Crystals of space group C2/m: density, formation energy and minimum direct gap

Here are density, formation energy and minimum direct gap for 9 crystals of space group C2/m. Every value was calculated with rVV10, using the unnamed plane-wave code.

| crystal | density (g/cm³) | formation energy (eV/atom) | minimum direct gap (eV) |
|---|---|---|---|
| PaBr3O | 5.6 | -2.38 | 1.7 |
| AlB2N3 | 2.3 | -1.00 | 2.8 |
| HfPtS4 | 6.5 | -1.00 | 0.8 |
| GeSnSb4S8 | 4.5 | -0.40 | 0.4 |
| FePS3 | 3.1 | -0.34 | 0.4 |
| B2PN | 2.2 | -0.29 | 1.2 |
| WMoTe3S | 7.8 | -0.27 | 1.0 |
| TiGeTe6 | 6.0 | -0.25 | 0.3 |
| SnBiSbTe4 | 6.5 | -0.21 | 0.2 |

There is a tendency for formation energy and minimum direct gap to move in opposite directions: where the formation energy is higher, the minimum direct gap is usually smaller. Against the tendency, WMoTe3S and GeSnSb4S8 stand the other way round in minimum direct gap: WMoTe3S has the higher formation energy (-0.27 eV/atom vs. -0.40 eV/atom), but a minimum direct gap of 1.0 eV, which is larger than 0.4 eV. Another case that goes against the trend is B2PN versus HfPtS4. B2PN has the higher formation energy (-0.29 eV/atom against -1.00 eV/atom), yet its minimum direct gap of 1.2 eV is larger than the 0.8 eV of HfPtS4. Of all entries, SnBiSbTe4 shows the highest formation energy, -0.21 eV/atom, and PaBr3O the lowest, -2.38 eV/atom. The 3 crystals that contain tellurium have a mean formation energy of -0.24 eV/atom, the others one of -0.90 eV/atom.

These results say nothing about whether all the crystals can be made, and some of them exist only on paper.